Table of mean nearest-neighbour distance and density: crystals of three elements

The following 9 crystals of three elements were calculated with PBE in VASP, and the table reports their mean nearest-neighbour distance and density.

| crystal | structure | mean nearest-neighbour distance (Å) | density (g/cm³) |
|---|---|---|---|
| ZrTi2O6 | C222 | 1.837 | 2.4 |
| HfMoO5 | Pm | 1.889 | 6.0 |
| ZnSiN2 | P-6m2 | 1.933 | 4.9 |
| Pd2BrN | P4_2 | 2.033 | 6.1 |
| RuSnAs2 | R3m | 2.465 | 6.2 |
| TiCo6W | P4/mmm | 2.523 | 10.6 |
| ZrCu6W | Pmm2 | 2.578 | 9.9 |
| Al5Cu3Pt2 | P4/mmm | 2.623 | 8.5 |
| GdLuIn2 | Heusler | 3.251 | 8.8 |

The mean nearest-neighbour distances and densities broadly follow each other: where the mean nearest-neighbour distance is larger, the density is mostly higher too. The trend does not hold for Al5Cu3Pt2 and TiCo6W. Although the mean nearest-neighbour distance of Al5Cu3Pt2 is larger (2.623 Å compared with 2.523 Å), its density of 8.5 g/cm³ is lower than the 10.6 g/cm³ of TiCo6W. The largest mean nearest-neighbour distance in the table belongs to GdLuIn2 (3.251 Å), and the smallest to ZrTi2O6 (1.837 Å).